### Table of volume per atom and lattice parameter b for crystals of space group C2/m that contain nitrogen

Calculations with PBEsol in CP2K 2026.2 yield the volume per atom and lattice parameter b of 18 crystals of space group C2/m that contain nitrogen, which the table collects. The column of mean atomic mass follows from the chemical formula and was not calculated.

| crystal | mean atomic mass (u) | volume per atom (Å³) | b (Å) |
|---|---|---|---|
| Hf8C3N3 | 108 | 13.441 | 4.5344 |
| TaSeN | 91 | 19.316 | 3.7713 |
| TaSN | 76 | 18.542 | 3.7912 |
| TaNO | 70 | 13.226 | 3.8439 |
| ZrTa2Nb3N6 | 68 | 10.774 | 3.1175 |
| Zr2HfN3 | 67 | 11.643 | 3.2004 |
| HfTiN2 | 64 | 10.436 | 3.0963 |
| HfNb4N5 | 62 | 10.813 | 3.1081 |
| ZrTaNb4N6 | 61 | 10.840 | 3.1244 |
| ZrNb4N5 | 53 | 10.918 | 3.1286 |
| TiNb4N5 | 49 | 10.404 | 3.0679 |
| Nb2VN3 | 46 | 9.910 | 2.9168 |
| Sc3In2N5 | 43 | 11.859 | 4.5588 |
| Sc2InN3 | 41 | 11.739 | 3.2271 |
| Y2Sc3N5 | 38 | 12.545 | 4.6646 |
| YSc4N5 | 34 | 11.872 | 3.2239 |
| Sc2GaN3 | 34 | 10.685 | 3.1262 |
| Sc3Al2N5 | 26 | 10.195 | 4.3811 |

With 19.316 Å³, TaSeN has the largest volume per atom of all, while the volume per atom of Nb2VN3, 9.910 Å³, is the smallest in the table. On the whole, a larger volume per atom goes with a larger lattice parameter b. Compare ZrNb4N5 and Sc3Al2N5: the first has the larger volume per atom, 10.918 Å³ against 10.195 Å³, but its lattice parameter b is smaller, 3.1286 Å against 4.3811 Å. TaSeN and Sc3In2N5 form a second exception: TaSeN has the larger volume per atom (19.316 Å³ against 11.859 Å³), yet its lattice parameter b is smaller (3.7713 Å against 4.5588 Å). Along TiNb4N5 10.404 Å³, ZrNb4N5 10.918 Å³, HfNb4N5 10.813 Å³, where a single element moves down its group, the volume per atom follows no steady direction. Similar volumes per atom, 11.859 Å³ and 11.872 Å³, go with clearly different lattice parameters b in Sc3In2N5 and YSc4N5: 4.5588 Å and 3.2239 Å. Taking the 5 crystals that contain tantalum as a group, their mean volume per atom is 14.540 Å³, against 11.266 Å³ for all others.